**Calculated minimum direct gaps for crystals of two elements**

Using VASP with rVV10, we calculated the minimum direct gaps for 6 crystals of two elements. The table shows what came out. The calculations start from structures that had already been relaxed with PBE. The column with the mean atomic mass needs no calculation, since the formula fixes it.

| crystal | minimum direct gap (eV) | mean atomic mass (u) |
|---|---|---|
| GeC (P6_3mc) | 3.002 | 42.3 |
| BaS2 (C2/c) | 1.603 | 67.2 |
| SiGe (Pmm2) | 0.690 | 50.4 |
| PbSe (rock salt) | 0.316 | 143.1 |
| GeO2 (P4_12_12) | 2.899 | 34.9 |
| ZrO2 (P4_2/nmc) | 4.190 | 41.1 |

The largest minimum direct gap belongs to ZrO2 (4.190 eV). The smallest minimum direct gap belongs to PbSe (0.316 eV). As a rule of thumb for this table, the minimum direct gap is smaller in crystals whose mean atomic mass is higher. GeC and GeO2 go against this. Although GeC has the higher mean atomic mass of the two, 42.3 u against 34.9 u, its minimum direct gap is larger, 3.002 eV against 2.899 eV.